## Substitution energy, density of states near the Fermi level and distance to the site's neighbours for a set of point defects in crystals that contain zirconium

This entry records calculated substitution energy, density of states near the Fermi level and distance to the site's neighbours for 15 point defects in crystals that contain zirconium. All values were obtained with PBEsol as implemented in the unnamed plane-wave code.

```
crystal      crystal structure                      defect  substitution energy (eV)  DOS within 0.4 eV of the Fermi level (states/eV per atom)  mean distance to neighbours (Å)
ZrV2               cubic Laves  Co-doped, cell of 24 atoms                     -1.54                                                       1.46                           2.4929
ZrHf5                    P-6m2   W-doped, cell of 24 atoms                      1.37                                                       1.02                           3.0815
ZrOs2                 P6_3/mmc   W-doped, cell of 36 atoms                      2.23                                                       0.87                           3.0318
Zr3Nb2Ga3             P6_3/mcm  Zn-doped, cell of 32 atoms                      1.12                                                       0.70                           2.8653
Zr5Ge3                P6_3/mcm  Si-doped, cell of 32 atoms                     -0.03                                                       0.54                           2.9158
ZrPd7As2                I4/mmm  Nb-doped, cell of 50 atoms                      1.88                                                       0.46                           2.7767
Zr2Ti2Si3Ge                 Pm  Sb-doped, cell of 32 atoms                      1.41                                                       0.45                           2.7991
Zr2Ti3N5                  R-3m  Bi-doped, cell of 40 atoms                      7.96                                                       0.38                           2.3617
ZrHfTi2Si4                 P-1  Ga-doped, cell of 32 atoms                      0.54                                                       0.37                           2.6708
ZrHf2Ti2N5                C2/m  Mo-doped, cell of 30 atoms                      2.75                                                       0.37                           2.2497
Zr2HfTi2N5                  Cm   B-doped, cell of 30 atoms                      2.84                                                       0.36                           2.2547
ZrHf2NbN4                 Cmmm   F-doped, cell of 32 atoms                      0.93                                                       0.35                           2.4142
ZrHfSbAs                P6_3mc  Nb-doped, cell of 32 atoms                      1.47                                                       0.29                           2.7543
ZrTa5C6                  P-3m1   S-doped, cell of 48 atoms                      1.18                                                       0.29                           2.4373
ZrH2                    I4/mmm   O-doped, cell of 48 atoms                     -3.58                                                       0.26                           2.1599
```

The substitution energy ranges from -3.58 eV for O-doped ZrH2 to 7.96 eV for Bi-doped Zr2Ti3N5. Within this set, the substitution energy shows no evident dependence on the distance to the site's neighbours. Averaged over the 4 crystals that contain nitrogen, the substitution energy is 3.62 eV. For the others the average is 0.55 eV.

Only neutral defects are considered, and the pure elements serve as the reservoir for the atoms exchanged.